**Exercise: Fermi velocities of crystals that contain tantalum**

The Fermi velocities of 20 crystals that contain tantalum are given below. These values come from calculations with WC in FLEUR MaX-R8.1. All crystal structures had been optimized with PBE before the calculations. The mean atomic masses require no calculation. They are taken from the formulas.

| crystal | mean Fermi velocity (×10⁵ m/s) | mean atomic mass (u) |
|---|---|---|
| TaCo3 (Cu3Au type) | 2.51 | 89.44 |
| TaAl2Cu (I4/mmm) | 2.70 | 74.61 |
| TaCo (CsCl type) | 2.73 | 119.94 |
| TaRu (CsCl type) | 3.02 | 141.01 |
| TaN (wurtzite) | 3.08 | 97.48 |
| TaAl3 (I4/mmm) | 3.45 | 65.47 |
| TaC (WC type) | 3.65 | 96.48 |
| TaAs (WC type) | 3.83 | 127.94 |
| TaNi2 (I4/mmm) | 4.08 | 99.45 |
| TiTaSi2 (Cmmm) | 4.42 | 71.25 |
| TaNbGe2 (R-3m) | 4.50 | 104.78 |
| TaRu3 (Cu3Au type) | 4.68 | 121.04 |
| TaMoB2 (R-3m) | 5.23 | 74.63 |
| TaRe2Mo (P2/m) | 5.35 | 162.33 |
| TaIr3 (Cu3Au type) | 5.89 | 189.40 |
| TaW (Cmmm) | 6.44 | 182.39 |
| TaMoC2 (P4/mmm) | 6.77 | 75.23 |
| TaWC2 (P4/mmm) | 8.29 | 97.20 |
| TaNbC2 (P4/mmm) | 8.56 | 74.47 |
| TaC (rock salt) | 9.40 | 96.48 |

Look at the column for the Fermi velocity. Its largest entry, 9.40 ×10⁵ m/s, is that of TaC (rock salt). Its smallest entry, 2.51 ×10⁵ m/s, is that of TaCo3. Sorting by the Fermi velocity does not put the mean atomic mass in any clear order. The two quantities appear unrelated here. Some crystals here contain carbon, namely 5 of them. Their Fermi velocity averages 7.33 ×10⁵ m/s. The rest average 4.13 ×10⁵ m/s.